**Minimum optical phonon frequency, maximum zone-centre phonon frequency without LO shift and mean nearest-neighbour distance for crystals that contain lutetium**

We start from a table of 8 crystals that contain lutetium. For each one it gives the minimum optical phonon frequency, maximum zone-centre phonon frequency without LO shift and mean nearest-neighbour distance, as calculated with r2SCAN in GPAW.

```
crystal        structure  min. optical phonon at Γ (cm⁻¹)  max. phonon at Γ, no LO shift (cm⁻¹)  mean nearest-neighbour distance (Å)
LuNi2Si2          I4/mmm                            138.0                                   430                                2.419
Lu3AlC             Pm-3m                             86.3                                   411                                2.555
Lu3TlC             Pm-3m                             78.1                                   412                                2.571
Lu3InC             Pm-3m                             89.1                                   407                                2.574
LuNiBi      half-Heusler                            132.2                                   178                                2.751
Cs2LiLuCl6         Fm-3m                             53.9                                   287                                2.807
LuAuSn      half-Heusler                            131.6                                   142                                2.861
LuIn3         Cu3Au type                             89.0                                   143                                3.219
```

Here the mean nearest-neighbour distance and the maximum zone-centre phonon frequency without LO shift tend to move in opposite directions. Not every pair follows this. Although Lu3TlC has a larger mean nearest-neighbour distance than Lu3AlC (2.571 Å against 2.555 Å), its maximum zone-centre phonon frequency without LO shift is higher (412 cm⁻¹ against 411 cm⁻¹).